For 17 crystals of two elements, the Fermi velocity and density of states near the Fermi level were calculated with WC in FLEUR MaX-R8.1 and are given in the table. All crystal structures had previously been relaxed using PBEsol. The mean atomic mass follows from the chemical formula alone.

```
crystal            mean Fermi velocity (×10⁵ m/s)  DOS within 0.2 eV of the Fermi level (states/eV per atom)  mean atomic mass (u)
Ga2Cu (P4/mmm)                              10.82                                                       0.33                    68
AlFe (CsCl type)                             3.20                                                       1.08                    41
FeB2 (P6/mmm)                                3.40                                                       0.65                    26
CaSi2 (fluorite)                             6.13                                                       0.42                    32
MnTe (wurtzite)                              1.34                                                       0.65                    91
TaMo (Cmmm)                                  6.98                                                       0.66                   138
CoMo2 (fluorite)                             3.36                                                       1.30                    84
IrW (Pmma)                                   5.91                                                       0.61                   188
Pt2Si (I4/mmm)                              10.52                                                       0.25                   139
RhRu (R-3m)                                  6.37                                                       0.99                   102
LiCu2 (CdI2 type)                            9.39                                                       0.29                    45
NbMo2 (CdI2 type)                            5.96                                                       0.87                    95
TaH2 (fluorite)                              5.46                                                       0.36                    61
TaMo2 (Fmmm)                                 7.81                                                       0.51                   124
LaMg (CsCl type)                             3.74                                                       0.99                    82
Si3Sn (Fm-3m)                               12.89                                                       0.53                    51
CaHg (CsCl type)                             7.56                                                       0.59                   120
```

CoMo2 has the highest density of states near the Fermi level in the set, 1.30 states/eV per atom, while Pt2Si has the lowest density of states near the Fermi level, 0.25 states/eV per atom. The density of states near the Fermi level tends to fall as the Fermi velocity rises across the table. The tendency does not hold for TaMo and TaH2. Although TaMo has a higher Fermi velocity, 6.98 ×10⁵ m/s against 5.46 ×10⁵ m/s, its density of states near the Fermi level of 0.66 states/eV per atom is higher than the 0.36 states/eV per atom of TaH2. Crystals that contain silicon, 3 in number, have a mean density of states near the Fermi level of 0.40 states/eV per atom, while the rest average 0.71 states/eV per atom.